Computed substitution energy, distance to the site's neighbours and change in volume per atom of selected point defects in crystals that contain niobium

Listed are 17 point defects in crystals that contain niobium with their substitution energy, distance to the site's neighbours and change in volume per atom, as calculated by MACE-MPA-0 in MACE.

| crystal | crystal structure | defect | substitution energy (eV) | mean distance to neighbours (Å) | change in volume (%) |
|---|---|---|---|---|---|
| NbSiC2 | P3m1 | As-doped, cell of 32 atoms | 1.30 | 2.2751 | 3.72 |
| KNbO3 | Amm2 | Ru-doped, cell of 40 atoms | 6.64 | 2.0025 | −1.66 |
| Hf3TaNb2N6 | P3m1 | Ti-doped, cell of 48 atoms | 0.04 | 2.2136 | −0.72 |
| Nb2SnC | P6_3/mmc | B-doped, cell of 32 atoms | −0.03 | 2.2660 | 0.24 |
| TaNbCo6 | P4/mmm | Hf-doped, cell of 32 atoms | 0.05 | 2.6224 | 0.82 |
| LiNbO3 | R-3 | Cd-doped, cell of 40 atoms | 2.43 | 2.3141 | 1.66 |
| HfNbO4 | P-4m2 | In-doped, cell of 24 atoms | 0.04 | 2.3426 | 1.36 |
| Nb3Te | Pm-3n | P-doped, cell of 32 atoms | −0.61 | 2.8984 | −1.78 |
| TiNbInC | P-6m2 | B-doped, cell of 32 atoms | 0.79 | 2.2252 | 0.50 |
| Nb3Ge | Pm-3n | W-doped, cell of 32 atoms | 0.35 | 2.9743 | −0.45 |
| NbB2 | P6/mmm | Ti-doped, cell of 24 atoms | −1.15 | 2.4413 | −1.33 |
| TiNbB2 | Amm2 | Mg-doped, cell of 28 atoms | 2.53 | 2.4464 | 0.31 |
| Nb4CN2 | I-4m2 | O-doped, cell of 35 atoms | −0.75 | 2.2634 | −0.02 |
| NbAlWC | P6_3mc | Cd-doped, cell of 32 atoms | 1.15 | 2.9804 | 1.23 |
| KSrNbPO6 | F-43m | Ta-doped, cell of 40 atoms | −0.77 | 2.0188 | 0.16 |
| TaNbAl6 | Cmmm | W-doped, −0.75% biaxial strain in the (010) plane, cell of 32 atoms | 1.01 | 2.7864 | −0.54 |
| TaNb2N3 | Cm | C-doped, cell of 36 atoms | 2.05 | 2.2407 | 0.31 |

The largest distance to the site's neighbours in the table is found for Cd-doped NbAlWC (2.9804 Å), the smallest for Ru-doped KNbO3 (2.0025 Å). The distance to the site's neighbours and the change in volume per atom do not appear to be related in any clear way here.